## Crystals of space group P4/mmm that contain bromine: calculated volume per atom and elastic constant C11

Calculations with MACE-MPA-0 in MACE 0.3.16 supply the volume per atom and elastic constant C11 of the 11 crystals of space group P4/mmm that contain bromine gathered in the following table.

| crystal | volume per atom (Å³) | C11 (GPa) |
|---|---|---|
| SbBrO2 | 20.9 | 291.01 |
| Sc2PBr3 | 25.6 | 112.44 |
| Y2PBr2Cl | 29.3 | 109.49 |
| LaSc2S4Br | 30.1 | 87.00 |
| Mg2SnPBr3 | 26.2 | 82.47 |
| Na2BrCl | 23.6 | 69.43 |
| Ca2SnPBr3 | 30.2 | 69.12 |
| LiAgBrCl | 22.2 | 44.78 |
| K2BrCl | 30.4 | 43.91 |
| CsGeI2Br | 41.2 | 43.79 |
| Cs2BrCl | 39.6 | 31.53 |

Crystals with a larger volume per atom mostly have a lower elastic constant C11. An exception appears with Y2PBr2Cl and LiAgBrCl. Although Y2PBr2Cl has the larger volume per atom (29.3 Å³ against 22.2 Å³), its elastic constant C11 of 109.49 GPa is higher than the 44.78 GPa of LiAgBrCl.